### Calculated minimum optical phonon frequency, mean nearest-neighbour distance, bulk modulus and Young's modulus of crystals that contain nickel

Here are 12 crystals that contain nickel with their minimum optical phonon frequency, mean nearest-neighbour distance, bulk modulus and Young's modulus. Every value comes from a SevenNet-0 calculation run in SevenNet.

| crystal | structure | min. optical phonon at Γ (cm⁻¹) | mean nearest-neighbour distance (Å) | bulk modulus (GPa) | Young's modulus (GPa) |
|---|---|---|---|---|---|
| Li2VNiS4 | C2/m | -25 | 2.41 | 50.14 | 43.14 |
| Fe2NiRu | R-3m | 32 | 2.53 | 177.01 | 117.74 |
| MnFe2NiPt2 | P4/mmm | 55 | 2.58 | 298.91 | 186.49 |
| Al4NiPtIr2 | Pm | 68 | 2.54 | 174.47 | 97.26 |
| YHfCoNi | Pmc2_1 | 72 | 2.64 | 110.98 | 58.24 |
| ZrNi2Sb | P6_3/mmc | 73 | 2.61 | 141.89 | 88.00 |
| Al5NiCu2Rh2 | C2/m | 80 | 2.46 | 132.58 | 90.05 |
| HfNiSi2 | Pmn2_1 | 84 | 2.48 | 152.56 | 118.52 |
| Co3Ni4Ag | P2/m | 88 | 2.47 | 185.57 | 165.99 |
| Al2NiPd | P2_1/m | 101 | 2.47 | 152.30 | 110.26 |
| Co2NiPt | I4/mmm | 122 | 2.57 | 200.76 | 146.43 |
| CoNi8 | I4/mmm | 174 | 2.48 | 223.34 | 216.41 |

No crystal in the table exceeds the mean nearest-neighbour distance of YHfCoNi, at 2.64 Å, and none falls below that of Li2VNiS4, at 2.41 Å. Whatever the mean nearest-neighbour distance, the bulk modulus seems to go its own way in this table.

If you spot a negative phonon frequency in the table, read it as an imaginary frequency. Its presence means the structure is not stable as it stands.